Computed maximum gap near the Fermi level and maximum atomic spin moment of point defects in crystals that contain gallium

Here I collect 6 point defects in crystals that contain gallium and give their maximum gap near the Fermi level and maximum atomic spin moment, each calculated with PBE using CP2K.

<table>
<tr><th>crystal</th><th>crystal structure</th><th>defect</th><th>max. gap near the Fermi level (eV)</th><th>max. spin moment of an atom (μB)</th></tr>
<tr><td>AlGaO3</td><td>R32</td><td>4.17% N</td><td>2.228</td><td>0.8</td></tr>
<tr><td>GaP</td><td>R-3m</td><td>Ga-on-P antisite, +0.75% biaxial strain in the (0001) plane, cell of 28 atoms</td><td>0.381</td><td>0.0</td></tr>
<tr><td>GaS</td><td>–</td><td>S-on-Ga antisite, sheet, cell of 36 atoms</td><td>1.312</td><td>0.5</td></tr>
<tr><td>GaF3</td><td>R-3c</td><td>Cd-doped, cell of 32 atoms</td><td>4.019</td><td>0.1</td></tr>
<tr><td>K2NaGaP2</td><td>Ibam</td><td>Na vacancy, cell of 23 atoms</td><td>1.092</td><td>0.2</td></tr>
<tr><td>Ga2HgSe4</td><td>I-4</td><td>10% Ti</td><td>1.014</td><td>0.9</td></tr>
</table>

There is no clear tendency linking the maximum atomic spin moments and the maximum gaps near the Fermi level of these crystals. I find the largest maximum gap near the Fermi level for Cd-doped GaF3, 4.019 eV, and the smallest for the Ga-on-P antisite in GaP, 0.381 eV.